Crystals with the half-Heusler structure: elastic constant C11, lattice parameter a and minimum optical phonon frequency

I ran PET-OMat-S calculations in UPET 0.3.1 on 13 crystals with the half-Heusler structure, and the table below collects their elastic constant C11, lattice parameter a and minimum optical phonon frequency. The mean atomic mass needs no calculation. It is fixed by the formula.

| crystal | C11 (GPa) | a (Å) | min. optical phonon at Γ (cm⁻¹) | mean atomic mass (u) |
|---|---|---|---|---|
| KAlSi | 86.14 | 6.76 | 212.12 | 31.4 |
| CuPtIr | 239.72 | 5.74 | 102.61 | 150.3 |
| ZrPdGe | 171.90 | 6.17 | 176.56 | 90.1 |
| MgAgN | 172.20 | 5.52 | 125.82 | 48.7 |
| MgAuSb | 79.68 | 6.53 | 107.87 | 114.3 |
| InCuAu | 69.78 | 6.29 | 99.52 | 125.1 |
| NbFeP | 337.40 | 5.57 | 283.64 | 59.9 |
| VRuSi | 154.23 | 5.71 | 177.21 | 60.0 |
| VFeSb | 280.75 | 5.79 | 220.64 | 76.2 |
| RuMoSi | 292.12 | 5.81 | 232.72 | 75.0 |
| LiCdN | 194.32 | 5.39 | 270.81 | 44.5 |
| ZrCoP | 302.58 | 5.69 | 259.38 | 60.4 |
| VWSi | 122.55 | 5.92 | 171.17 | 87.6 |

The highest elastic constant C11 in the table belongs to NbFeP, at 337.40 GPa, and the lowest to InCuAu, at 69.78 GPa. On the whole, the minimum optical phonon frequency follows the elastic constant C11: a higher elastic constant C11 mostly comes with a higher minimum optical phonon frequency. I note an exception in CuPtIr and KAlSi. The elastic constant C11 is 239.72 GPa for CuPtIr and 86.14 GPa for KAlSi, and the minimum optical phonon frequency is 102.61 cm⁻¹ and 212.12 cm⁻¹, so the minimum optical phonon frequency of CuPtIr is lower.